Below are 10 films that contain silicon. For each, the table gives density of states near the Fermi level and work function, calculated with optB88-vdW in SIESTA 5.4.2. All structures come from an earlier relaxation with PBE.

| crystal | crystal structure | film | DOS within 0.2 eV of the Fermi level (states/eV per atom) | work function (eV) |
|---|---|---|---|---|
| CoNiSi4(100) | C2/m | 12.4 Å | 0.270 | 5.0 |
| WMoSi4(100) | C2/m | 11.8 Å | 0.402 | 4.5 |
| NiPtSi2(010) | Pmc2_1 | 17.6 Å | 0.436 | 4.7 |
| Ni2SiGe(100) | Pmn2_1 | 5.1 Å | 0.520 | 4.5 |
| ZrTiSi4(010) | P2_1/m | 3.6 Å | 0.525 | 4.2 |
| WSi2(100) | I4/mmm | 8.1 Å | 0.583 | 4.9 |
| CoNiSiGe(001) | P2_1/m | 5.9 Å | 0.671 | 4.4 |
| MoSiGe(100) | Cmmm | 7.0 Å | 0.727 | 4.3 |
| ZrSiGe(010) | Fdd2 | 4.6 Å | 0.733 | 3.8 |
| HfTiSi4(010) | Amm2 | 5.4 Å | 0.781 | 4.3 |

Density of states near the Fermi level spans from 0.270 states/eV per atom for CoNiSi4(100) to 0.781 states/eV per atom for HfTiSi4(010). So HfTiSi4(010) has the highest density of states near the Fermi level and CoNiSi4(100) the lowest density of states near the Fermi level. Crystals with a higher density of states near the Fermi level mostly have a smaller work function. The trend is not strict.

One exception is WSi2(100) compared with WMoSi4(100). The density of states near the Fermi level of WSi2(100) is higher (0.583 states/eV per atom against 0.402 states/eV per atom). Its work function, 4.9 eV, is still larger than the 4.5 eV of WMoSi4(100). Look also at CoNiSiGe(001) and ZrTiSi4(010). With 0.671 states/eV per atom, CoNiSiGe(001) has the higher density of states near the Fermi level of the two, while ZrTiSi4(010) has 0.525 states/eV per atom. In work function, though, CoNiSiGe(001) comes out larger, with 4.4 eV against 4.2 eV for ZrTiSi4(010). Split the table in two. The 4 crystals that contain germanium average 0.663 states/eV per atom in density of states near the Fermi level, the others 0.499 states/eV per atom.